For 9 crystals that contain aluminium, the effective hole mass and band gap were calculated with LAK in VASP 6.6.1 and are given in the table. The crystal structures were relaxed with PBEsol before these calculations.

| crystal | hole mass (mₑ) | band gap (eV) |
|---|---|---|
| AlGa4Sb5 (I-4) | 0.1 | 1.03 |
| Al6SbAsP4 (Pm) | 0.3 | 1.21 |
| Al7GaN8 (P3m1) | 0.8 | 4.50 |
| AlGa2N3 (Imm2) | 0.5 | 3.38 |
| AlGaInSb3 (P3m1) | 0.1 | 0.39 |
| Al2InN3 (Cc) | 0.9 | 2.90 |
| Al7InN8 (P3m1) | 0.9 | 2.11 |
| YSc2AlN4 (I4/mmm) | 0.4 | 0.97 |
| Y2Sc2AlN5 (Cm) | 0.6 | 1.08 |

Al7GaN8 has the largest band gap of the table, 4.50 eV, and AlGaInSb3 the smallest, 0.39 eV. A tendency is seen for the effective hole mass to be larger in crystals whose band gap is larger. An exception is AlGa2N3: its band gap is larger than that of Al7InN8 (3.38 eV against 2.11 eV), yet its effective hole mass is smaller (0.5 mₑ against 0.9 mₑ).